# Calculated shear modulus, elastic constant C13 and elastic constant C12 of crystals that contain cobalt

For this numerical experiment the shear modulus, elastic constant C13 and elastic constant C12 of 10 crystals that contain cobalt were calculated with EAM, using LAMMPS, and the results are collected in the following table.

```
crystal	structure	shear modulus (GPa)	C13 (GPa)	C12 (GPa)
Ti2CoCu	P4/mmm	32	118.48	114
CoNiPd2	P-6m2	50	107.49	149
Co2Cu2Pt	R3m	50	95.14	121
Fe6CoPd5	P4/mmm	51	154.53	146
Co3Pd	R-3m	59	117.77	135
Fe4Co5Ni	P4/mmm	60	167.42	168
Co5Pd	P-3m1	60	125.83	157
CoNiPdPt	P4mm	60	174.34	128
CoCu	I4_1/amd	62	124.75	121
Fe5Co4Pd	P4/m	67	168.35	107
```

Across this table, the elastic constant C12 and the shear modulus show no clear relation to each other. If only the 3 crystals that contain copper are considered, the average elastic constant C12 is 119 GPa, whereas the other crystals give an average of 141 GPa. The calculated elastic constant C12 reaches its largest value for Fe4Co5Ni, namely 168 GPa, and its smallest for Fe5Co4Pd, namely 107 GPa.